The table below lists the band gaps of 15 crystals that contain hafnium, as calculated with rSCAN in GPAW. The crystal structures had been relaxed with PBE before these calculations were made. No calculation was needed for the mean atomic mass, which was derived from the formula of each crystal.

```
crystal             band gap (eV)  mean atomic mass (u)
HfTaSi2Ge2 (C2)              0.00                    93
ZrHfSe4 (P4/mmm)             0.00                    98
Hf2Co3Si3Ge (Amm2)           0.00                    77
HfTiCo3Si3Ge (Pm)            0.00                    62
Zr2HfWS8 (C2/m)              0.00                    67
HfGe3Sn4 (P3m1)              0.27                   109
HfC (zinc blende)            0.58                    95
HfTiSi2O8 (I-4m2)            2.84                    34
ZrHfSn2O8 (I-4)              3.61                    53
Hf3TiO8 (P-43m)              3.79                    59
Li2HfWO6 (C2)                3.79                    47
KScHf2O6 (Pmm2)              4.11                    54
MgSc6HfO12 (C2)              4.34                    33
HfSiGe2O8 (C2)               4.84                    40
Li8HfO6 (R-3)                5.99                    22
```

Splitting the table gave a mean band gap of 4.16 eV for the 8 crystals that contain oxygen and of 0.12 eV for the others. Crystals with a higher mean atomic mass tended to have a smaller band gap. This tendency did not hold for HfC and HfTiCo3Si3Ge. Although HfC had the higher mean atomic mass (95 u against 62 u), its band gap of 0.58 eV was larger than the 0.00 eV of HfTiCo3Si3Ge.